### Values of electron affinity and ionisation energy in sheets that contain selenium

For 11 sheets that contain selenium I have put together the electron affinity and ionisation energy below. None of these numbers are measured. They come from r2SCAN+rVV10 calculations run in VASP. The structures were not relaxed with the same method. That step had been done with PBE+D3(BJ) beforehand.

| crystal | form | electron affinity (eV) | ionisation energy (eV) |
|---|---|---|---|
| SnSeS | single layer | 5.22 | 6.45 |
| Bi2Se2S | parallel, Se over Bi | 5.01 | 5.88 |
| Bi2Se3 | 3 layers | 5.09 | 5.68 |
| ZrHf2Te2Se4 | single layer | 4.97 | 5.02 |
| MoSe2 | parallel, Se over Se | 4.00 | 5.51 |
| Sb2Te2Se | 3 layers | 4.33 | 4.67 |
| Hf2TeSe3 | 2 layers | 5.14 | 5.29 |
| Sn2SeS3 | 2 layers | 5.29 | 6.75 |
| SnSe2 | 5 layers | 5.37 | 6.14 |
| Sb2TeSe2 | 3 layers | 4.63 | 5.11 |
| BiSbTe2Se | 3 layers | 4.51 | 4.95 |

On the whole, the electron affinity goes up with the ionisation energy: where the ionisation energy is higher, the electron affinity is mostly larger too. Compare MoSe2 with ZrHf2Te2Se4: the ionisation energy is 5.51 eV for MoSe2 and 5.02 eV for ZrHf2Te2Se4, so MoSe2 has the higher ionisation energy. Even so, its electron affinity of 4.00 eV is smaller than the 4.97 eV of ZrHf2Te2Se4. If you separate out the 3 crystals that contain tin, their mean ionisation energy is 6.45 eV, compared with 5.26 eV for the rest.